Density and maximum zone-centre phonon frequency without LO shift for a set of crystals that contain titanium

We report here the density and maximum zone-centre phonon frequency without LO shift of 10 crystals that contain titanium, each calculated with PET-OMat-S in UPET 0.3.1.

```
crystal    structure  density (g/cm³)  max. phonon at Γ, no LO shift (cm⁻¹)
TiWSiC           R3m              8.6                                 673.2
TiAlBi2O6     P4/mmm              8.3                                 645.4
TiMo2N3        P-6m2              7.8                                 570.7
Ti3WSi4           Pm              6.2                                 452.3
TiZn       CsCl type              6.0                                 225.1
HfTi2MoO8       Cmm2              6.0                                 771.6
Ti2NiCuO6         R3              5.0                                 650.8
Ti2VSi3         Amm2              4.5                                 391.7
TiF2        fluorite              4.1                                 326.2
KTi2FeO6      P4/mmm              4.0                                 690.3
```

In the present data, density and maximum zone-centre phonon frequency without LO shift vary largely independently of each other. The density ranges from 4.0 g/cm³ for KTi2FeO6 to 8.6 g/cm³ for TiWSiC.